Mean nearest-neighbour distance and density across crystals that contain tantalum

Calculations with PBE in SIESTA 5.4.2 gave the mean nearest-neighbour distance and density listed here. The table holds 11 crystals that contain tantalum.

\begin{tabular}{lrr}
\hline
crystal & mean nearest-neighbour distance (Å) & density (g/cm³) \\
\hline
KNaTaNbO6 (R3m) & 2.0917 & 5.553 \\
TaSbO5 (Pmma) & 1.9619 & 6.263 \\
KTaO3 (Amm2) & 2.1425 & 6.830 \\
Zr2TaC2N (P-3m1) & 2.2861 & 9.161 \\
TaNb4N5 (Amm2) & 2.2296 & 9.426 \\
TiTaN (P3m1) & 2.1330 & 10.357 \\
TaAlCoRu (P4mm) & 2.6185 & 10.818 \\
Ta2PtWSi4 (Pm) & 2.5088 & 11.630 \\
Ti3TaW4 (Cmmm) & 2.7452 & 13.226 \\
HfTaC2 (P4/nmm) & 2.2367 & 13.437 \\
TaW (Cmm2) & 2.7675 & 17.729 \\
\hline
\end{tabular}

The largest mean nearest-neighbour distance in the table belongs to TaW. The smallest belongs to TaSbO5. Crystals with a larger mean nearest-neighbour distance mostly have a higher density as well. TaAlCoRu and HfTaC2 are one exception. The mean nearest-neighbour distance of TaAlCoRu is larger (2.6185 Å against 2.2367 Å). But its density is lower (10.818 g/cm³ against 13.437 g/cm³).